For 13 films with (11-20) faces we computed the net spin moment per atom and density of states near the Fermi level with r2SCAN in the unnamed code, and the results are collected in the table. Before these calculations, the structures had already been relaxed with PBEsol.

| crystal | crystal structure | film | net moment per atom (μB) | DOS within 0.2 eV of the Fermi level (states/eV per atom) |
|---|---|---|---|---|
| MgZnCuO3(11-20) | P3m1 | 9.6 Å | 0.2 | 0.217 |
| CoCu2Ag(11-20) | P-6m2 | 6.5 Å | 0.5 | 0.437 |
| MgMnMo2N4(11-20) | P-3m1 | 4.3 Å | 0.5 | 0.442 |
| CoCuAg(11-20) | P3m1 | 4.0 Å | 0.7 | 0.451 |
| MnFeSeS(11-20) | R3m | 7.0 Å | 1.7 | 0.499 |
| HfVN2(11-20) | P-6m2 | 8.9 Å | 0.4 | 0.524 |
| CoCu(11-20) | WC type | 6.1 Å | 0.9 | 0.539 |
| LiFeO2(11-20) | R-3m | 5.6 Å | 1.1 | 0.561 |
| Fe3Ge2(11-20) | P-6m2 | 3.9 Å | 1.5 | 0.654 |
| MnFeNiPt(11-20) | R3m | 8.0 Å | 1.9 | 0.679 |
| FeCo5(11-20) | P-6m2 | 7.4 Å | 2.0 | 0.719 |
| AlCo2(11-20) | P-3m1 | 4.0 Å | 1.1 | 0.746 |
| FeCoNi(11-20) | P3m1 | 4.9 Å | 1.9 | 0.848 |

Sorted from the highest density of states near the Fermi level to the lowest density of states near the Fermi level, the list starts with FeCoNi(11-20) at 0.848 states/eV per atom and ends with MgZnCuO3(11-20) at 0.217 states/eV per atom. The density of states near the Fermi level and the net spin moment per atom broadly move together here. Where the density of states near the Fermi level is higher, the net spin moment per atom is mostly larger too. An example that breaks the trend is LiFeO2(11-20), which has a higher density of states near the Fermi level than MnFeSeS(11-20) (0.561 states/eV per atom and 0.499 states/eV per atom) but a net spin moment per atom that is smaller (1.1 μB and 1.7 μB). Of the crystals in the table, 4 contain copper. Their mean density of states near the Fermi level is 0.411 states/eV per atom, while the others have a mean of 0.630 states/eV per atom.